Effective electron mass, effective hole mass and band gap across a set of crystals of space group Pnma

For 13 crystals of space group Pnma, we calculated the effective electron mass, effective hole mass and band gap with PBE, running Quantum ESPRESSO. Here is what came out. We did not calculate the mean atomic mass. It is simply worked out from the formula.

| crystal | electron mass (mₑ) | mean atomic mass (u) | hole mass (mₑ) | band gap (eV) |
|---|---|---|---|---|
| Bi2Te3 | 0.186 | 160.2 | 0.3 | 0.58 |
| Bi2Se3 | 0.269 | 131.0 | 0.6 | 0.94 |
| Sc2PbTe4 | 0.506 | 115.4 | 0.4 | 0.59 |
| KBaI3 | 0.334 | 111.4 | 1.1 | 3.89 |
| LaTeCl | 0.509 | 100.7 | 0.6 | 0.87 |
| Ba2ZnS3 | 0.594 | 72.7 | 0.7 | 2.06 |
| Sc2PbS4 | 0.699 | 60.8 | 0.6 | 1.64 |
| Sr2ZnS3 | 0.369 | 56.1 | 0.6 | 2.44 |
| SrF2 | 0.484 | 41.9 | 2.3 | 6.99 |
| BaCO3 | 0.594 | 39.5 | 2.3 | 4.37 |
| CaSeO3 | 1.678 | 33.4 | 1.8 | 4.19 |
| SrH2 | 0.621 | 29.9 | 3.7 | 3.14 |
| CaSO3 | 1.364 | 24.0 | 2.5 | 4.37 |

- SrF2 comes out on top for band gap with 6.99 eV, while Bi2Te3 sits at the bottom with 0.58 eV.
- As a rough rule here, the larger the effective hole mass, the larger the band gap.
- The trend does not hold for SrH2 compared with SrF2. With 3.7 mₑ against 2.3 mₑ, SrH2 has the larger effective hole mass, but its band gap of 3.14 eV is smaller than that of SrF2, which is 6.99 eV.
- Splitting the table, we find a mean band gap of 0.68 eV for the 3 crystals that contain tellurium and 3.40 eV for the others.